The table lists the refractive index, longitudinal speed of sound and transverse speed of sound of 13 crystals of four elements, all calculated with r2SCAN in the unnamed plane-wave code.

| crystal | structure | long-wavelength refractive index | longitudinal speed of sound (km/s) | transverse speed of sound (km/s) |
|---|---|---|---|---|
| MgGa2Te2Se2 | C2 | 2.60 | 3.550 | 2.0 |
| Sr4GeSnO8 | C2/m | 1.92 | 6.360 | 3.6 |
| BaZr2SnO6 | Pmm2 | 2.21 | 6.022 | 3.3 |
| Li4Zn4As3P | P-43m | 3.13 | 5.347 | 3.3 |
| Al3GaIn2N6 | P31m | 2.29 | 7.622 | 4.2 |
| Lu2MgHfO6 | R3 | 1.97 | 5.421 | 3.0 |
| YScAlN3 | P3m1 | 2.84 | 8.613 | 4.9 |
| MgSc2HfO6 | R3 | 2.02 | 7.200 | 3.9 |
| CaMg2Hg3O6 | C2/m | 2.12 | 4.147 | 1.8 |
| Li2TaNbO6 | R3 | 2.19 | 6.183 | 3.6 |
| ScAl2In3N6 | P31m | 2.41 | 6.866 | 3.6 |
| Mg2GaAgSe4 | I-42m | 2.35 | 4.170 | 2.0 |
| ScAlIn2N4 | P-42m | 2.46 | 6.697 | 3.4 |

In this table, the refractive index and the transverse speed of sound show no clear relation. We find the highest refractive index for Li4Zn4As3P, at 3.13, and the lowest refractive index for Sr4GeSnO8, at 1.92. The 6 crystals that contain oxygen have a mean refractive index of 2.07, while the others average 2.58. Whether all of these crystals can be made remains open, since calculations of this kind do not settle it. Some exist only on paper.